The table lists the distance to the site's neighbours, substitution energy and change in volume per atom of 17 aluminium-doped crystals. All values were calculated with SevenNet-l3i5 in SevenNet 0.13.0.

| crystal | crystal structure | defect | mean distance to neighbours (Å) | substitution energy (eV) | change in volume (%) |
|---|---|---|---|---|---|
| Si2GeN4 | I-42d | Al-doped, cell of 28 atoms | 1.869 | 0.7 | 1.61 |
| TiSn3SeS7 | Cm | Al-doped, cell of 24 atoms | 2.461 | -1.1 | -2.91 |
| SiSnC2 | P3m1 | Al-doped, cell of 36 atoms | 2.008 | -1.5 | -1.59 |
| SiGeSn2O8 | Cmmm | Al-doped, cell of 24 atoms | 1.952 | -2.6 | -3.75 |
| FeCo3Ni3Pt | P-4m2 | Al-doped, cell of 32 atoms | 2.601 | -1.6 | 0.79 |
| TiTaSi4 | Amm2 | Al-doped, cell of 30 atoms | 2.602 | 0.0 | -0.06 |
| SiC | zinc blende | Al-doped, cell of 54 atoms | 1.998 | 0.7 | 0.60 |
| ZrSi2Ge2SnN8 | Pm | Al-doped, cell of 42 atoms | 1.895 | -1.7 | 0.20 |
| Sn3Pb4Se5S2 | Imm2 | Al-doped, cell of 28 atoms | 2.699 | -0.3 | -1.25 |
| MnPt3 | Cu3Au type | Al-doped, cell of 32 atoms | 2.769 | -1.0 | 0.23 |
| ZnGeAs2 | I-42d | Al-doped, cell of 32 atoms | 2.491 | -0.4 | 0.33 |
| VSiC2 | P3m1 | Al-doped, cell of 36 atoms | 1.994 | 0.2 | 0.63 |
| GeC | R3m | Al-doped, cell of 30 atoms | 2.042 | -0.5 | -0.33 |
| Si4Ge5Sn | I-4 | Al-doped, cell of 30 atoms | 2.508 | -0.1 | 0.88 |
| TaW2C | R-3m | Al-doped, cell of 28 atoms | 2.926 | 0.1 | -0.80 |
| ZnSiN2 | P3m1 | Al-doped, +1.2% biaxial strain in the (0001) plane, cell of 36 atoms | 1.817 | -0.6 | 0.14 |
| YZn | CsCl type | Al-doped, cell of 32 atoms | 3.122 | -0.1 | 0.22 |

The distance to the site's neighbours of Al-doped YZn is 3.122 Å, the largest in the table. The distance to the site's neighbours of Al-doped ZnSiN2 is 1.817 Å, the smallest. The distance to the site's neighbours does not follow the substitution energy in any clear way in this table. Among the crystals, 3 contain nitrogen. Their mean distance to the site's neighbours is 1.860 Å, against 2.441 Å for the rest. The pure elements serve as the source and sink of atoms. The defects themselves are neutral.